## Calculated values of gap between filled and empty levels, distance to the site's neighbours and change in volume per atom for arsenic-doped crystals that contain phosphorus

The table lists the gap between filled and empty levels, distance to the site's neighbours and change in volume per atom of 6 arsenic-doped crystals that contain phosphorus, calculated with PBEsol in VASP 6.6.1.

```
crystal  crystal structure                                                               defect  gap between filled and empty levels (eV)  mean distance to neighbours (Å)  change in volume (%)
Ga3InP4                R3m                                           As-doped, cell of 32 atoms                                      0.83                           2.5007                  0.69
Na4HgP2               R-3m                                           As-doped, cell of 28 atoms                                      0.86                           2.4767                  0.94
BP                    Imm2  As-doped, −1.2% biaxial strain in the (110) plane, cell of 32 atoms                                      0.88                           2.0236                  0.46
AlGa3P4              P-42m  As-doped, +2.4% biaxial strain in the (001) plane, cell of 32 atoms                                      1.15                           2.4467                  0.44
Al5GaP6                 Pm                                           As-doped, cell of 24 atoms                                      1.37                           2.4270                  0.94
NbPO5               P4/nmm                                           As-doped, cell of 28 atoms                                      3.26                           1.6847                  1.80
```

Among these crystals, the gap between filled and empty levels reached its maximum of 3.26 eV for As-doped NbPO5 and its minimum of 0.83 eV for As-doped Ga3InP4. On the whole, the gap between filled and empty levels and the distance to the site's neighbours moved in opposite directions: crystals whose gap between filled and empty levels was larger mostly had a smaller distance to the site's neighbours. The trend was broken by As-doped AlGa3P4 and As-doped BP: although the gap between filled and empty levels was larger for As-doped AlGa3P4 (1.15 eV) than for As-doped BP (0.88 eV), the distance to the site's neighbours of As-doped AlGa3P4 was larger, at 2.4467 Å against 2.0236 Å.